## Palladium-doped crystals: calculated maximum gap near the Fermi level, change in volume per atom and distance to the site's neighbours

The maximum gap near the Fermi level, change in volume per atom and distance to the site's neighbours shown below for 12 palladium-doped crystals were calculated with PBEsol, with every run done in the unnamed plane-wave code.

| crystal | crystal structure | defect | max. gap near the Fermi level (eV) | change in volume (%) | mean distance to neighbours (Å) |
|---|---|---|---|---|---|
| ZnSnP2 | I-42d | Pd-doped, cell of 32 atoms | 0.311 | -2.2 | 2.317 |
| SnS2 | Fd-3m | Pd-doped, cell of 24 atoms | 1.000 | -2.0 | 2.388 |
| CdS | zinc blende | Pd-doped, cell of 32 atoms | 0.282 | -1.2 | 2.384 |
| In2O3 | R-3c | Pd-doped, cell of 30 atoms | 0.767 | -0.8 | 2.111 |
| Ta2O5 | Cmmm | Pd-doped, cell of 28 atoms | 0.945 | -0.7 | 1.961 |
| ZnTe | wurtzite | Pd-doped, cell of 36 atoms | 0.923 | -0.5 | 2.604 |
| SrTiO3 | I4/mcm | Pd-doped, cell of 40 atoms | 1.243 | 0.0 | 1.975 |
| ZrO2 | P4_2/nmc | Pd-doped, cell of 48 atoms | 1.880 | 0.5 | 2.006 |
| TiO2 | I4_1/amd | Pd-doped, cell of 30 atoms | 1.649 | 0.5 | 1.975 |
| Si3N4 | P31c | Pd-doped, cell of 28 atoms | 2.111 | 2.5 | 1.984 |
| Bi2SeO2 | I4/mmm | Pd-doped, cell of 25 atoms | 0.904 | 3.3 | 2.517 |
| LiF | rock salt | Pd-doped, cell of 54 atoms | 2.855 | 4.3 | 2.256 |

Of all the crystals in the table, Pd-doped LiF has the largest maximum gap near the Fermi level (2.855 eV) and Pd-doped CdS has the smallest maximum gap near the Fermi level (0.282 eV). On the whole, the larger the change in volume per atom, the larger the maximum gap near the Fermi level. The rule does not hold for every pair. Although Pd-doped Bi2SeO2 has the larger change in volume per atom (3.3 %, compared with 0.0 % for Pd-doped SrTiO3), its maximum gap near the Fermi level of 0.904 eV is smaller than the 1.243 eV of Pd-doped SrTiO3.